## Data brief on crystals of three elements: elastic constant C11, Young's modulus and elastic constant C44

I ran r2SCAN+D4 calculations in the unnamed plane-wave code on 14 crystals of three elements, and the table below collects their elastic constant C11, Young's modulus and elastic constant C44.

```
crystal	structure	C11 (GPa)	Young's modulus (GPa)	C44 (GPa)
CsSe2O6	Fd-3m	261.31	233.4	101
CsS2O6	R-3m	292.69	233.5	83
Al3BAs4	P-43m	140.27	137.0	69
CaMg2As2	P-3m1	115.28	100.1	45
CaMg2Sb2	P-3m1	88.88	74.2	32
CaMg2Bi2	P-3m1	78.38	65.7	28
Li3SI	R3	49.68	42.7	17
Bi2Te2Se	R-3m	73.78	43.5	15
Bi2Te2S	R-3m	77.51	43.6	13
MgHg3S4	P3m1	81.47	42.3	13
Ag3SI	R3	74.93	33.1	9
K3SI	R3	18.97	14.2	8
Al2SeS	P-6m2	108.65	47.0	7
H4NF	P6_3mc	38.63	13.6	4
```

For elastic constant C44, the range runs from 4 GPa for H4NF up to 101 GPa for CsSe2O6. On the whole, the Young's modulus follows the elastic constant C44: a higher elastic constant C44 mostly comes with a higher Young's modulus. MgHg3S4 and Al2SeS do not fit the tendency. With 13 GPa against 7 GPa, MgHg3S4 has the higher elastic constant C44, while its Young's modulus of 42.3 GPa is lower than the 47.0 GPa of Al2SeS. The tendency also fails for Li3SI and Bi2Te2S. I get 17 GPa and 13 GPa for the elastic constant C44, so Li3SI has the higher elastic constant C44, but I get 42.7 GPa and 43.6 GPa for the Young's modulus, so its Young's modulus is lower. The series CaMg2As2 45 GPa, CaMg2Sb2 32 GPa, CaMg2Bi2 28 GPa varies a single element down its group. The elastic constant C44 falls throughout.